### Computed mean nearest-neighbour distance, minimum optical phonon frequency and maximum zone-centre phonon frequency without LO shift for a set of crystals that contain hydrogen

The table below collects the mean nearest-neighbour distance, minimum optical phonon frequency and maximum zone-centre phonon frequency without LO shift for 15 crystals that contain hydrogen. Every value comes from a PET-MAD-S 1.6+D3(BJ) calculation carried out in UPET.

| crystal | mean nearest-neighbour distance (Å) | min. optical phonon at Γ (cm⁻¹) | max. phonon at Γ, no LO shift (cm⁻¹) |
|---|---|---|---|
| Ca2H2BrCl (P4mm) | 2.5084 | 108 | 1039.12 |
| CaAg2H2Cl2 (P4/mmm) | 2.3241 | -676 | 1730.17 |
| Ba2SnPbH8 (P4mm) | 2.2412 | -773 | 1295.60 |
| SrGaSiH (P3m1) | 2.0941 | 132 | 1122.78 |
| SrZnH2F2 (Cmmm) | 2.0643 | -910 | 1336.33 |
| LuAuH2F2 (R3m) | 2.0064 | -471 | 1576.53 |
| Cs2GeH6 (Fm-3m) | 1.9990 | 68 | 1803.22 |
| NaHS (P2_1/m) | 1.7608 | 81 | 2620.38 |
| KV2HO6 (R3) | 1.7181 | -1479 | 1262.57 |
| HgH4C3I2N (P-1) | 1.5578 | 20 | 3146.22 |
| InH4NF4 (I4/mcm) | 1.5359 | -448 | 3438.32 |
| ScH4NF4 (I4/mcm) | 1.5085 | -494 | 3444.09 |
| H2C11OF4 (P-1) | 1.2771 | 36 | 3198.50 |
| H6C14SN2OF2 (P-1) | 1.2392 | 46 | 3193.43 |
| H25C23NO4 (P-1) | 1.1467 | 39 | 3264.60 |

Across the table, crystals with a higher maximum zone-centre phonon frequency without LO shift tend to have a smaller mean nearest-neighbour distance, although the trend is not strict. Set against KV2HO6, CaAg2H2Cl2 breaks the pattern: with 1730.17 cm⁻¹ its maximum zone-centre phonon frequency without LO shift is higher than the 1262.57 cm⁻¹ of KV2HO6, but with 2.3241 Å its mean nearest-neighbour distance is larger than the 1.7181 Å of KV2HO6. Of all entries, Ca2H2BrCl has the largest mean nearest-neighbour distance, at 2.5084 Å, while H25C23NO4 has the smallest mean nearest-neighbour distance, at 1.1467 Å. In the phonon tables, a negative frequency stands for an imaginary one, and its presence means that the structure is not stable in the form given.